### Crystals that contain sulfur: calculated density and volume per atom

The table gives the density and volume per atom calculated for 17 crystals that contain sulfur. The calculations were performed with VASP at the PBE level.

```
crystal       structure  density (g/cm³)  volume per atom (Å³)
Hg5Te4S             R3m            7.366                  34.8
Hg4TeSe2S            Pm            7.420                  31.3
Hg5Te2S3          I-4m2            7.323                  30.7
Hg6Se5S              Cm            7.479                  30.2
NbAu3Se3S           R3m            7.046                  28.1
CdPbTeS            Pmmn            7.152                  27.8
MgHg2SeS2          P3m1            5.849                  26.9
ZnCd2HgSe2S2        R3m            5.568                  26.6
Ba2ZrHfS6         P-3m1            4.720                  25.9
Zn2Cd3S5            R3m            4.410                  23.7
LiIn2CuS4           I-4            3.951                  22.5
Cd4SeS3            C2/m            6.011                  21.6
Mn2TeS             R-3m            5.802                  19.3
Be4CdTeS4           R3m            3.691                  18.2
CuS2               Pnnm            4.226                  16.7
TiSnS2O2           Cmmm            4.500                  16.2
LiVS2             P-3m1            3.199                  15.8
```

Among the crystals considered, Hg6Se5S has the highest density, at 7.479 g/cm³, while the lowest density, 3.199 g/cm³, is obtained for LiVS2. Crystals with a higher density tend to have a larger volume per atom as well. An exception is found for Cd4SeS3 and ZnCd2HgSe2S2. The density of Cd4SeS3 is higher (6.011 g/cm³ against 5.568 g/cm³), yet its volume per atom is smaller (21.6 Å³ against 26.6 Å³). The trend is not followed by Mn2TeS and Zn2Cd3S5 either. With 5.802 g/cm³, Mn2TeS has the higher density of the two (compared with 4.410 g/cm³ for Zn2Cd3S5), but its volume per atom of 19.3 Å³ is smaller than that of Zn2Cd3S5, 23.7 Å³. The density is obtained as the mean atomic mass in u divided by the volume per atom in Å³, multiplied by 1.6605 to give g/cm³. When the crystals are grouped, the 6 that contain mercury show a mean density of 6.834 g/cm³, while the remainder show 4.973 g/cm³. As is common for PBE, the calculated volumes tend to be slightly too large and the densities slightly too low.